# A table of minimum direct gaps for crystals that contain oxygen

In this example, VASP 6.6.1 and LAK were used to calculate the minimum direct gaps for 6 crystals that contain oxygen, and the results are collected in the table below. These calculations start from structures that had already been relaxed with PBEsol. The column with the mean atomic mass is worked out from the formula and is not an output of the calculations.

| crystal | structure | mean atomic mass (u) | minimum direct gap (eV) |
|---|---|---|---|
| ZrHf3O8 | P-42m | 62.89 | 5.22 |
| Ta2O5 | Pmm2 | 63.13 | 3.39 |
| Mg4ZrGeO8 | C2/m | 27.79 | 3.64 |
| KScO2 | R-3m | 29.01 | 4.78 |
| CaHfSnPbO6 | F-43m | 64.05 | 4.10 |
| ZrHfTi2O8 | C222 | 41.12 | 2.83 |

Comparing mean atomic mass and minimum direct gap in this table, no clear relation between the two appears. Among these crystals, ZrHf3O8 has the largest minimum direct gap (5.22 eV). The smallest value, 2.83 eV, is found for ZrHfTi2O8. Two crystals, ZrHf3O8 and Ta2O5, have nearly equal mean atomic mass (62.89 u, 63.13 u). Their minimum direct gap, on the other hand, is clearly different: 5.22 eV compared with 3.39 eV.